# Computed ionisation energy, energy above the bulk and layer spacing across sheets that contain hydrogen

We calculate ionisation energy, energy above the bulk and layer spacing for 7 sheets that contain hydrogen with r2SCAN+rVV10, using VASP, and list them below.

| crystal | form | ionisation energy (eV) | energy above the bulk (J/m²) | layer spacing (Å) |
|---|---|---|---|---|
| CdH2O2 | 2 layers | 4.551 | 0.62 | 4.5834 |
| FeH2O2 | 2 layers | 1.240 | 0.72 | 4.4695 |
| SnPHO3 | 2 layers | 6.186 | 0.37 | 6.0830 |
| NiH2O2 | 3 layers | 2.834 | 0.72 | 4.4651 |
| GeH | 3 layers | 5.013 | 0.19 | 4.9698 |
| SiH | 2 layers | 5.294 | 0.17 | 5.0167 |
| MgH2O2 | 4 layers | 4.645 | 0.62 | 4.6122 |

Across the table, ionisation energies and energies above the bulk mostly move in opposite directions. Not every pair follows the rule. The ionisation energy of SnPHO3 is higher than that of GeH, 6.186 eV against 5.013 eV, yet its energy above the bulk, 0.37 J/m², is higher than that of GeH, 0.19 J/m².